Defect formation energy and outward shift of the neighbours for a set of tantalum vacancies

Below are the defect formation energy and outward shift of the neighbours of 18 tantalum vacancies. All values come from PET-OMat-S calculations run in UPET.

```
crystal	crystal structure	defect	defect formation energy (eV)	mean outward shift of neighbours (Å)
LiTaO3	R-3	Ta vacancy, cell of 39 atoms	16.216	0.323
YTaO4	P2/c	Ta vacancy, cell of 23 atoms	17.066	0.203
BaLi2Ta2O7	I4/mmm	Ta vacancy, cell of 23 atoms	17.167	0.148
TaSiC2	P6_3mc	Ta vacancy, cell of 31 atoms	3.223	0.114
HfTaC2	R-3m	Ta vacancy, cell of 27 atoms	5.715	0.086
TaNb3C4	P-6m2	Ta vacancy, cell of 31 atoms	4.174	0.070
Ta2C	CdI2 type	Ta vacancy, cell of 26 atoms	3.275	0.068
ZrTa3C4	Pm-3m	Ta vacancy, cell of 31 atoms	4.458	0.054
TiTa2C3	I4/mmm	Ta vacancy, cell of 29 atoms	4.856	0.041
Ti2Ta3NbC6	Pm	Ta vacancy (site 1 of 3), cell of 23 atoms	5.093	0.040
TaW2N3	R32	Ta vacancy, cell of 23 atoms	0.450	0.039
TiTaNb2C4	P2/m	Ta vacancy, cell of 31 atoms	5.110	0.037
TaTeS	F-43m	Ta vacancy, cell of 23 atoms	2.409	0.025
TaCr2	P6_3/mmc	Ta vacancy, cell of 35 atoms	4.577	-0.017
Ta2NbAl12W	Pmmm	Ta vacancy, cell of 31 atoms	2.028	-0.035
TaAl3	I4/mmm	Ta vacancy, cell of 35 atoms	1.938	-0.036
Ti2TaNbSi4	Pmmm	Ta vacancy, cell of 31 atoms	1.550	-0.103
HfTaSi2	R-3m	Ta vacancy, cell of 27 atoms	1.545	-0.271
```

As a rule of thumb for this table, the higher the defect formation energy, the larger the outward shift of the neighbours, although the trend is not strict. For the Ta vacancy in TiTaNb2C4 against the Ta vacancy in TaSiC2 it works the other way: the higher defect formation energy belongs to the Ta vacancy in TiTaNb2C4 (5.110 eV against 3.223 eV), but the outward shift of the neighbours of the Ta vacancy in TiTaNb2C4 is smaller (0.037 Å against 0.114 Å). We see this again when comparing the Ta vacancy in Ti2Ta3NbC6 with the Ta vacancy in TaNb3C4. The defect formation energy is 5.093 eV for the Ta vacancy in Ti2Ta3NbC6 and 4.174 eV for the Ta vacancy in TaNb3C4, and the outward shift of the neighbours is 0.040 Å and 0.070 Å respectively, so the Ta vacancy in Ti2Ta3NbC6 combines the higher defect formation energy with the smaller outward shift of the neighbours of the two. On average, the outward shift of the neighbours is 0.225 Å for the 3 crystals that contain oxygen and 0.007 Å for all others. Defect energies are given for neutral defects, with atoms exchanged with the pure elements.